The table lists the outward shift of the neighbours, maximum shift of a host atom and defect formation energy of 7 aluminium vacancies in crystals that contain silver, calculated with PBE in VASP 6.6.1.

```
crystal	crystal structure	defect	mean outward shift of neighbours (Å)	max. shift of a host atom (Å)	defect formation energy (eV)
Al5AgS8	F-43m	Al vacancy (6-fold site), cell of 27 atoms	0.03	0.18	4.98
Ta2Al5Ag	P4/mmm	Al vacancy (next to 8 Al and 4 Ta), cell of 31 atoms	-0.02	0.06	2.80
AlAg	R-3m	Al vacancy, cell of 31 atoms	-0.02	0.03	0.59
Al5Cu2AgIr2	Cm	Al vacancy (next to 2 Ag, 2 Al, 3 Cu and 3 Ir), cell of 29 atoms	-0.02	0.32	2.06
TiTaAl3Ag	Amm2	Al vacancy (site 2 of 3), cell of 35 atoms	-0.02	0.09	2.30
LiAlAg2	Heusler	Al vacancy, cell of 31 atoms	-0.04	0.04	1.30
Al3Ag	P4/mmm	Al vacancy (next to 12 Al), −1% biaxial strain in the (001) plane, cell of 31 atoms	-0.04	0.04	0.84
```

Where the maximum shift of a host atom was larger, the defect formation energy was usually higher too. The Al vacancy in Al5Cu2AgIr2 (maximum shift of a host atom 0.32 Å, defect formation energy 2.06 eV) and the Al vacancy in Ta2Al5Ag (maximum shift of a host atom 0.06 Å, defect formation energy 2.80 eV) did not fit: the crystal with the larger maximum shift of a host atom had the lower defect formation energy. The maximum shift of a host atom was largest for the Al vacancy in Al5Cu2AgIr2, with 0.32 Å, and smallest for the Al vacancy in AlAg, with 0.03 Å.